Films that contain indium: minimum direct gap, electron affinity and ionisation energy

The table lists minimum direct gap, electron affinity and ionisation energy for 12 films that contain indium. All values were obtained from HSE03 calculations in VASP. Before the present calculations, each structure was relaxed with PBE.

| crystal | crystal structure | film | minimum direct gap (eV) | electron affinity (eV) | ionisation energy (eV) |
|---|---|---|---|---|---|
| In3AsP2(100) | I-4m2 | 6.4 Å | 1.486 | 4.3 | 5.363 |
| GaInSb2(11-20) | P3m1 | 6.8 Å | 1.368 | 4.3 | 5.195 |
| InSb(110) | zinc blende | 18.8 Å | 0.638 | 4.1 | 4.769 |
| InP(10-10) | wurtzite | 14.5 Å | 1.403 | 4.0 | 5.424 |
| GaIn2SbAs2(010) | Imm2 | 13.1 Å | 0.879 | 3.9 | 4.828 |
| InCuTe2(110) | I-42d | 8.9 Å | 1.256 | 3.9 | 5.183 |
| In3Sb2As(100) | I-4m2 | 9.2 Å | 0.986 | 3.9 | 4.894 |
| AlIn2Sb2As(11-20) | P3m1 | 9.0 Å | 1.285 | 3.9 | 5.141 |
| In2PN(11-20) | P3m1 | 3.9 Å | 2.316 | 3.6 | 5.800 |
| GaInAs2(11-20) | P3m1 | 4.2 Å | 2.244 | 3.5 | 5.741 |
| Al2In3As4P(010) | Cm | 4.2 Å | 2.357 | 3.4 | 5.696 |
| In2AsP(11-20) | P3m1 | 4.3 Å | 2.395 | 3.4 | 5.759 |

Ionisation energies range from 4.769 eV for InSb(110) to 5.800 eV for In2PN(11-20). In general, ionisation energy and minimum direct gap rise together in this set. This does not hold for InP(10-10) and In3AsP2(100): InP(10-10) has the higher ionisation energy (5.424 eV against 5.363 eV), but its minimum direct gap is smaller (1.403 eV against 1.486 eV). On average, ionisation energy is 4.965 eV for the 5 crystals that contain antimony and 5.567 eV for the rest.